Computed density and volume per atom for a set of crystals that contain zirconium

The table below lists the density and volume per atom of 16 crystals that contain zirconium, calculated with MS2 in GPAW. The mean atomic mass given in the table is not a calculated quantity. It follows directly from the chemical formula.

| crystal | structure | density (g/cm³) | mean atomic mass (u) | volume per atom (Å³) |
|---|---|---|---|---|
| BaZrO3 | cubic perovskite | 6.21 | 55.31 | 14.8 |
| ZrTaGe2 | Pmm2 | 9.80 | 104.36 | 17.7 |
| ZrGeO4 | P-4m2 | 5.97 | 37.98 | 10.6 |
| Zr3Al3Cu2Pd | P-62m | 6.47 | 65.35 | 16.8 |
| ZrO2 | fluorite | 6.27 | 41.07 | 10.9 |
| Zr3Al3C5 | P6_3/mmc | 5.17 | 37.70 | 12.1 |
| Zr3Al3Cu2Pt | P-62m | 7.44 | 75.20 | 16.8 |
| Zr2HfCo6Si6 | C2/m | 7.42 | 58.87 | 13.2 |
| ZrO | rock salt | 7.54 | 53.61 | 11.8 |
| ZrRu | CsCl type | 9.32 | 96.15 | 17.1 |
| ZrS | P4/nmm | 5.75 | 61.64 | 17.8 |
| ZrO2 | P4_2/nmc | 6.13 | 41.07 | 11.1 |
| ZrS2 | fluorite | 4.23 | 51.78 | 20.3 |
| ZrHfSe4 | I-4m2 | 6.15 | 97.60 | 26.4 |
| PbZrO3 | cubic perovskite | 8.07 | 69.28 | 14.2 |
| Zr3Ru2WSi3 | Amm2 | 8.59 | 82.66 | 16.0 |

The largest volume per atom in the table belongs to ZrHfSe4, with 26.4 Å³. At the other end of the range lies ZrGeO4, with 10.6 Å³. Crystals with a larger volume per atom tend to have a higher mean atomic mass as well, although the trend is not without exceptions. ZrS2 and PbZrO3 go against this tendency. ZrS2 has the larger volume per atom of the two (20.3 Å³ against 14.2 Å³). Yet its mean atomic mass is lower: 51.78 u against 69.28 u.